This table collects calculated maximum zone-centre phonon frequency without LO shift, mean nearest-neighbour distance and density for 9 crystals of space group P3m1. The method throughout is PET-MAD-S 1.6, and the program is UPET 0.3.1.

| crystal | max. phonon at Γ, no LO shift (cm⁻¹) | mean nearest-neighbour distance (Å) | density (g/cm³) |
|---|---|---|---|
| MgHgSe2 | 271.7 | 2.6137 | 5.661 |
| In3SbAsP | 300.9 | 2.6280 | 5.364 |
| LaAlGaSb3 | 302.9 | 2.7478 | 4.816 |
| TaNb2P3 | 456.2 | 2.4276 | 6.477 |
| Al2GaBSb4 | 534.4 | 2.5209 | 4.881 |
| Ga3In3As2N4 | 575.6 | 2.1549 | 6.223 |
| Ge2SnPb5C4 | 590.6 | 2.4153 | 8.407 |
| Ti2W3CN4 | 665.7 | 2.1442 | 11.837 |
| Ge5PbC6 | 758.2 | 1.9948 | 6.872 |

The mean nearest-neighbour distance and the maximum zone-centre phonon frequency without LO shift tend to run in opposite directions here. Where the mean nearest-neighbour distance is larger, the maximum zone-centre phonon frequency without LO shift is mostly lower. One exception is LaAlGaSb3. Its mean nearest-neighbour distance is larger than that of MgHgSe2 (2.7478 Å against 2.6137 Å), yet its maximum zone-centre phonon frequency without LO shift is higher (302.9 cm⁻¹ against 271.7 cm⁻¹). Of the crystals listed, 3 contain carbon. Their mean maximum zone-centre phonon frequency without LO shift is 671.5 cm⁻¹, while that of the others is 406.9 cm⁻¹. Among these crystals the maximum zone-centre phonon frequency without LO shift is highest for Ge5PbC6 and lowest for MgHgSe2, with values of 758.2 cm⁻¹ and 271.7 cm⁻¹.